**Calculated band gaps of crystals of space group P-3m1**

The table lists 9 crystals of space group P-3m1 with their band gaps, calculated with r2SCAN+D3(BJ) in GPAW 26.7.0. Prior to these calculations, all structures had been relaxed with PBE+D3(BJ). The mean atomic mass requires no calculation beyond the formula.

```json
[
  {"crystal": "MgH2O2", "mean atomic mass (u)": 11.7, "band gap (eV)": 5.308},
  {"crystal": "CaH2O2", "mean atomic mass (u)": 14.8, "band gap (eV)": 4.916},
  {"crystal": "Mg3H4O5", "mean atomic mass (u)": 13.1, "band gap (eV)": 4.824},
  {"crystal": "GeO2", "mean atomic mass (u)": 34.9, "band gap (eV)": 3.578},
  {"crystal": "Ga2SeS", "mean atomic mass (u)": 62.6, "band gap (eV)": 1.659},
  {"crystal": "Al2SeS", "mean atomic mass (u)": 41.2, "band gap (eV)": 1.529},
  {"crystal": "In2SeS", "mean atomic mass (u)": 85.2, "band gap (eV)": 0.967},
  {"crystal": "MgAl2SnO6", "mean atomic mass (u)": 29.3, "band gap (eV)": 0.412},
  {"crystal": "Cu3Bi2", "mean atomic mass (u)": 121.7, "band gap (eV)": 0.000}
]
```

Where the mean atomic mass is higher, the band gap is mostly smaller. Against the tendency, the band gap of Ga2SeS is larger than that of MgAl2SnO6 (1.659 eV against 0.412 eV), although Ga2SeS has the higher mean atomic mass (62.6 u against 29.3 u). The 3 crystals that contain hydrogen have a mean band gap of 5.016 eV, the others one of 1.357 eV.